Table 1 lists the Poisson's ratio, transverse speed of sound and mean nearest-neighbour distance of 12 crystals that contain aluminium. I calculated all values with PBEsol in VASP 6.6.1.

| crystal | structure | Poisson's ratio | transverse speed of sound (km/s) | mean nearest-neighbour distance (Å) |
|---|---|---|---|---|
| Mg3Al | Cu3Au type | 0.28 | 3.5 | 3.08 |
| AlIn2Sb3 | I-4m2 | 0.29 | 2.1 | 2.75 |
| ZrAl2Ru3 | P-3m1 | 0.30 | 3.3 | 2.60 |
| Al3Pd2 | P-3m1 | 0.28 | 3.4 | 2.53 |
| GaAl3As4 | R3m | 0.26 | 3.1 | 2.46 |
| CaMgAlAgS4 | I-4 | 0.40 | 2.0 | 2.37 |
| Sr2AlBiO6 | P4/mmm | 0.23 | 3.8 | 2.11 |
| Sc2AlN3 | I-4m2 | 0.35 | 4.0 | 2.01 |
| Al5GaP2N4 | P31m | 0.27 | 4.7 | 1.97 |
| Ta2AlRhO8 | Imm2 | 0.31 | 3.6 | 1.93 |
| GaAl3N4 | P-43m | 0.26 | 5.4 | 1.90 |
| Al2GaCu3O6 | C2/m | 0.31 | 3.7 | 1.87 |

Of the crystals in the table, Mg3Al has the largest mean nearest-neighbour distance, 3.08 Å, and Al2GaCu3O6 has the smallest, 1.87 Å. I observe a general tendency for the transverse speed of sound to be lower in crystals whose mean nearest-neighbour distance is larger, with some exceptions. I find a departure from this tendency in Mg3Al and CaMgAlAgS4. The mean nearest-neighbour distance is 3.08 Å for Mg3Al and 2.37 Å for CaMgAlAgS4, so it is larger for Mg3Al, yet the transverse speed of sound of Mg3Al, 3.5 km/s, is higher than the 2.0 km/s of CaMgAlAgS4. The comparison of Al5GaP2N4 with Al2GaCu3O6 runs against the tendency too: the mean nearest-neighbour distance is larger for Al5GaP2N4 (1.97 Å) than for Al2GaCu3O6 (1.87 Å), but the transverse speed of sound of Al5GaP2N4 (4.7 km/s) is higher than the 3.7 km/s I calculate for Al2GaCu3O6.